**Table of mean nearest-neighbour distance, band gap and electron affinity: films with (001) faces that contain oxygen**

Calculated values of mean nearest-neighbour distance, band gap and electron affinity follow for 14 films with (001) faces that contain oxygen. Method: PBE. Program: unnamed code.

```
crystal,crystal structure,film,mean nearest-neighbour distance (Å),band gap (eV),electron affinity (eV)
Fe2TeO6(001),P4_2/mnm,17.9 Å,1.91,0.1,5.4
MnMoO4(001),P2/c,7.5 Å,1.84,0.5,5.0
GaInO3(001),C2/m,17.9 Å,1.92,0.5,5.9
Si2GeO6(001),–,"8 Å, Ge at the surface",1.77,1.1,5.2
Mg3Zn2O5(001),Immm,15.1 Å,2.09,1.2,4.5
Mg4Zn3O7(001),C2/m,13.4 Å,2.07,1.7,3.7
MgGeO3(001),C2/m,5.7 Å,1.80,1.7,4.9
TiO2(001),I4_1/amd,4.9 Å,1.93,1.8,4.3
YTaO4(001),P2_1,10.8 Å,2.03,2.4,1.1
AgReO4(001),I4_1/a,5.8 Å,1.87,2.5,5.0
MoPbO4(001),I4_1/a,12.3 Å,1.91,2.8,4.4
Al2O3(001),C2/m,16.5 Å,1.78,2.8,3.7
HfGeO4(001),I4_1/a,8.0 Å,1.85,3.5,4.0
CO2(001),P4_12_12,4.2 Å,1.30,5.2,3.8
```

- Crystals with a larger electron affinity mostly have a smaller band gap.
- One exception: MoPbO4(001) has a larger electron affinity than Mg4Zn3O7(001), 4.4 eV against 3.7 eV, but a larger band gap, 2.8 eV against 1.7 eV.
- The smallest electron affinity is that of YTaO4(001), 1.1 eV. The largest is that of GaInO3(001), 5.9 eV.